For 10 crystals that contain lithium, the volume per atom, maximum atomic spin moment and formation energy were obtained from PBE+U calculations carried out in VASP, and the results are compiled below. The mean atomic mass is not a calculated result but follows directly from the chemical formula.

| crystal | structure | volume per atom (Å³) | mean atomic mass (u) | max. spin moment of an atom (μB) | formation energy (eV/atom) |
|---|---|---|---|---|---|
| Li2GdZn9 | C2/m | 15.9 | 63.30 | 6.97 | −0.224 |
| Li2MnCu2O4 | Cmcm | 10.8 | 28.88 | 3.99 | −1.505 |
| Li4TiVO6 | C2/c | 9.0 | 18.55 | 0.98 | −2.737 |
| Li4Nb3V5O16 | Cm | 11.1 | 29.18 | 2.43 | −2.642 |
| Li3V2CuO6 | C2/m | 9.5 | 23.52 | 1.07 | −2.178 |
| Li2GaFeF7 | Imma | 12.4 | 24.77 | 3.78 | −2.873 |
| Li5Ni5Sn2O12 | C2 | 9.6 | 31.57 | 1.76 | −1.770 |
| LiCoPdF6 | P4_2nm | 11.9 | 31.81 | 2.80 | −2.211 |
| Li5V6O12 | P-1 | 9.9 | 23.15 | 1.88 | −2.477 |
| LiMn3Ni4O12 | Im-3 | 9.9 | 29.93 | 3.87 | −1.330 |

A broad positive correlation between maximum atomic spin moment and volume per atom is observed, with a larger maximum atomic spin moment mostly going together with a larger volume per atom. This tendency is not followed by LiMn3Ni4O12 and Li4Nb3V5O16. Although the maximum atomic spin moment of LiMn3Ni4O12 is larger (3.87 μB against 2.43 μB), its volume per atom of 9.9 Å³ is smaller than the 11.1 Å³ of Li4Nb3V5O16. A mean maximum atomic spin moment of 1.59 μB is found for the 4 crystals that contain vanadium, and of 3.86 μB for the others.